Computed elastic constant C44, elastic constant C33 and maximum zone-centre phonon frequency without LO shift across crystals of space group P6_3/mmc

The table below lists the elastic constant C44, elastic constant C33 and maximum zone-centre phonon frequency without LO shift of 9 crystals of space group P6_3/mmc, all calculated with SevenNet-0 in SevenNet.

```
crystal	C44 (GPa)	C33 (GPa)	max. phonon at Γ, no LO shift (cm⁻¹)
Zn2Al2O5	53.93	315.34	691.81
CrMo2N	4.66	501.50	398.35
AlInS3	32.66	132.93	388.32
CeNiAs	33.97	116.94	248.93
Zn2Ga2O5	45.80	266.84	625.83
Zn2In2O5	38.29	195.58	641.81
Nb3Al3C5	101.38	290.94	769.69
LiTaO2	41.91	280.45	713.02
MnNi2Sb	4.24	125.64	189.44
```

Among the crystals in the table, Nb3Al3C5 has the highest maximum zone-centre phonon frequency without LO shift at 769.69 cm⁻¹, and MnNi2Sb has the lowest at 189.44 cm⁻¹. Looking at elastic constant C44 and maximum zone-centre phonon frequency without LO shift side by side, most crystals with a higher elastic constant C44 also show a higher maximum zone-centre phonon frequency without LO shift. The trend does not hold for CeNiAs and CrMo2N. CeNiAs has a higher elastic constant C44 than CrMo2N (33.97 GPa and 4.66 GPa). Its maximum zone-centre phonon frequency without LO shift of 248.93 cm⁻¹ is still lower than the 398.35 cm⁻¹ of CrMo2N. Along Zn2Al2O5 691.81 cm⁻¹, Zn2Ga2O5 625.83 cm⁻¹, Zn2In2O5 641.81 cm⁻¹, where one element descends its group, the maximum zone-centre phonon frequency without LO shift changes direction rather than moving steadily.